**Computed minimum direct gaps for crystals of four elements**

The table below collects the minimum direct gaps for 11 crystals of four elements, computed with PBE in Quantum ESPRESSO 7.5. As for the mean atomic mass, that's read straight off the formula rather than computed.

| crystal | structure | minimum direct gap (eV) | mean atomic mass (u) |
|---|---|---|---|
| K2MgSiO4 | F-43m | 2.846 | 24.3 |
| MgHgTeSe | R3m | 0.180 | 107.9 |
| SnPb2SeS2 | Cm | 0.405 | 112.7 |
| Y2AlGaO6 | R3 | 3.561 | 37.1 |
| RbKMn2F6 | Fm-3m | 2.799 | 34.8 |
| Zn2PbSeS2 | P3m1 | 1.413 | 80.2 |
| Cs2TlPb3I9 | P-3m1 | 1.510 | 148.9 |
| Ca2TiSiO6 | Fm-3m | 2.437 | 25.2 |
| Y2AlGa2N5 | I4mm | 0.463 | 41.4 |
| Ca2Zn2CdO5 | R3m | 0.987 | 40.3 |
| ZnIn4HgO8 | F-43m | 0.593 | 60.9 |

Nothing in the table has a minimum direct gap above that of Y2AlGaO6, 3.561 eV, or below that of MgHgTeSe, 0.180 eV. As a rough rule in this table, a higher mean atomic mass goes along with a smaller minimum direct gap, with some exceptions. Not every pair fits. With 148.9 u, Cs2TlPb3I9 has a higher mean atomic mass than Y2AlGa2N5 (41.4 u), and still its minimum direct gap of 1.510 eV is larger than that of Y2AlGa2N5, 0.463 eV.